### Maximum zone-centre phonon frequency without LO shift and mean nearest-neighbour distance of crystals of three elements

Here we list 7 crystals of three elements together with their maximum zone-centre phonon frequency without LO shift and mean nearest-neighbour distance. The values are results of vdW-DF-C09 calculations that we run in SIESTA 5.4.2.

```
crystal          structure  max. phonon at Γ, no LO shift (cm⁻¹)  mean nearest-neighbour distance (Å)
Ta2RuRe            Heusler                                   193                                 2.74
SrGaSn            P6_3/mmc                                   197                                 2.94
In3Sb2As              Imm2                                   213                                 2.72
KCdCl3    cubic perovskite                                   271                                 2.80
SrGa2P2           P6_3/mmc                                   315                                 2.57
MgZn2O3              I-4m2                                   599                                 1.98
NiH2O2               P-3m1                                  3457                                 1.21
```

As a rule, where the maximum zone-centre phonon frequency without LO shift is higher, the mean nearest-neighbour distance is smaller. One departure is seen for SrGaSn, whose maximum zone-centre phonon frequency without LO shift of 197 cm⁻¹ is higher than the 193 cm⁻¹ of Ta2RuRe, while its mean nearest-neighbour distance of 2.94 Å is larger than the 2.74 Å of Ta2RuRe. Of all crystals in the table, SrGaSn has the largest mean nearest-neighbour distance (2.94 Å) and NiH2O2 the smallest (1.21 Å).